# Point defects in crystals that contain titanium compared by change in volume per atom, distance to the site's neighbours and maximum gap near the Fermi level

Collected below are 6 point defects in crystals that contain titanium and their change in volume per atom, distance to the site's neighbours and maximum gap near the Fermi level, each value the result of a HISS calculation in the unnamed code.

<table>
<tr><th>crystal</th><th>crystal structure</th><th>defect</th><th>change in volume (%)</th><th>mean distance to neighbours (Å)</th><th>max. gap near the Fermi level (eV)</th></tr>
<tr><td>TiFe4Si3</td><td>P4/mmm</td><td>Sn-doped, cell of 32 atoms</td><td>2.8</td><td>2.440</td><td>1.6</td></tr>
<tr><td>CaTiGeO5</td><td>C2/c</td><td>P-doped, cell of 32 atoms</td><td>4.4</td><td>2.154</td><td>2.5</td></tr>
<tr><td>SrTiO3</td><td>I4/mcm</td><td>S-doped, cell of 40 atoms</td><td>3.4</td><td>2.281</td><td>3.5</td></tr>
<tr><td>TiO2</td><td>I4_1/amd</td><td>25% Pd</td><td>0.4</td><td>1.957</td><td>3.6</td></tr>
<tr><td>Sr2TiO4</td><td>I4/mmm</td><td>2.78% Se</td><td>2.5</td><td>2.519</td><td>3.6</td></tr>
<tr><td>TiZnO3</td><td>R-3</td><td>Hg-doped, cell of 40 atoms</td><td>2.3</td><td>2.308</td><td>5.3</td></tr>
</table>

Where the maximum gap near the Fermi level is larger, the change in volume per atom is mostly smaller. The tendency has exceptions, among them P-doped CaTiGeO5 and Sn-doped TiFe4Si3. Although the maximum gap near the Fermi level of P-doped CaTiGeO5 is larger, at 2.5 eV against 1.6 eV, its change in volume per atom is larger: 4.4 % against 2.8 %.